**Calculated densities of crystals of two elements**

For 9 crystals of two elements, the densities were calculated with RPBE+D3, using VASP, and are collected in the table that follows. Unlike the other columns, the mean atomic mass is not calculated but obtained from the formula of each crystal.

| crystal | structure | density (g/cm³) | mean atomic mass (u) |
|---|---|---|---|
| PbTe | rock salt | 7.732 | 167 |
| PbSe | rock salt | 7.785 | 143 |
| In2Au | antifluorite | 9.430 | 142 |
| GaSb | zinc blende | 5.371 | 96 |
| GaAs | wurtzite | 5.130 | 72 |
| CrBr2 | C2/m | 4.228 | 71 |
| BeTe | zinc blende | 5.055 | 68 |
| TaF3 | ReO3 type | 5.565 | 59 |
| ZnS | wurtzite | 4.119 | 49 |

A higher mean atomic mass is generally accompanied by a higher density in this table. Consider, as a counterexample, PbTe and In2Au. The mean atomic mass is 167 u for PbTe and 142 u for In2Au, whereas the density is 7.732 g/cm³ and 9.430 g/cm³, so the density of PbTe is lower despite its higher mean atomic mass. The lower density of PbTe compared with In2Au, despite its heavier atoms, is explained entirely by the space the atoms occupy. For PbTe the volume per atom is 35.95 Å³, and for In2Au it is 25.04 Å³.